Table: effective hole mass and minimum direct gap of crystals that contain aluminium

Entries: 9 crystals that contain aluminium. Columns: effective hole mass and minimum direct gap, as calculated with LDA (VWN) in FLEUR. The crystal structures had been relaxed with PBEsol before these calculations. Mean atomic mass comes from the formula alone, not from the calculations.

```
crystal            mean atomic mass (u)  hole mass (mₑ)  minimum direct gap (eV)
Al2SbAs (P-4m2)                   62.66            0.17                    0.605
AlB2As3 (Imm2)                    45.56            0.24                    0.664
Al4AsP3 (Amm2)                    34.47            0.31                    1.327
GaAlP2 (P3m1)                     39.66            0.31                    1.484
Al2GaP3 (I-4m2)                   36.10            0.29                    1.705
Al2InP3 (P3m1)                    43.62            0.29                    1.738
Al2AsP (R3m)                      39.96            0.27                    2.094
ScAl2InN4 (R3m)                   33.72            0.70                    2.331
AlP (zinc blende)                 28.98            0.34                    3.048
```

In most cases a higher mean atomic mass comes with a smaller effective hole mass. GaAlP2 and Al2GaP3 run against this: GaAlP2 has the higher mean atomic mass (39.66 u against 36.10 u), yet its effective hole mass is larger, 0.31 mₑ against 0.29 mₑ.